**Density and volume per atom, calculated for crystals that contain tin**

Calculated values of density and volume per atom are given for 6 crystals that contain tin. The calculations used BLYP+D4 in GPAW. The mean atomic mass column follows directly from each formula and was not calculated.

| crystal | structure | density (g/cm³) | volume per atom (Å³) | mean atomic mass (u) |
|---|---|---|---|---|
| SnSe | rock salt | 5.5 | 29.7 | 99 |
| SnAs | rock salt | 6.7 | 24.1 | 97 |
| SnSe2 | CdI2 type | 5.9 | 26.0 | 92 |
| Sr3SnO | Pm-3m | 4.8 | 27.5 | 80 |
| SnS2 | CdI2 type | 4.5 | 22.4 | 61 |
| SnO2 | rutile | 6.8 | 12.3 | 50 |

Of all the entries, SnSe has the largest volume per atom, at 29.7 Å³. The smallest volume per atom, 12.3 Å³, is found for SnO2. On the whole, the volume per atom rises with the mean atomic mass. SnAs and Sr3SnO run against this: SnAs has the higher mean atomic mass (97 u against 80 u), yet its volume per atom is smaller, 24.1 Å³ against 27.5 Å³.